Below are 10 point defects in crystals that contain phosphorus with their change in volume per atom and distance to the site's neighbours, each calculated with MS2 using GPAW.

| crystal | crystal structure | defect | change in volume (%) | mean distance to neighbours (Å) |
|---|---|---|---|---|
| BaPtP | P2_13 | 25% K | −1.2 | 3.6614 |
| GaIn2P3 | I-4m2 | S-doped, cell of 30 atoms | 0.9 | 2.6146 |
| Al3GaP2N2 | Pm | Sb-doped, cell of 32 atoms | 2.2 | 2.5225 |
| GaInP2 | Cm | 16.7% Hf | 0.3 | 2.5075 |
| AlGa5Sb3P3 | P3m1 | 20% Ge | 0.9 | 2.4955 |
| NbP | WC type | 25% Cr, +1.5% biaxial strain in the (0001) plane | −3.4 | 2.4711 |
| MoP | WC type | 25% S | 0.1 | 2.4530 |
| Ga3AsP2 | P3m1 | Si-doped, cell of 24 atoms | 0.7 | 2.4005 |
| Al3Ga3InP7 | Cm | 16.7% Ge | −0.1 | 2.3815 |
| Al2PN | P3m1 | 25% Cd | 2.2 | 2.2038 |

The distance to the site's neighbours does not follow the change in volume per atom in any clear way here. BaPtP with 25% K has the largest distance to the site's neighbours in the table (3.6614 Å), and Al2PN with 25% Cd has the smallest (2.2038 Å).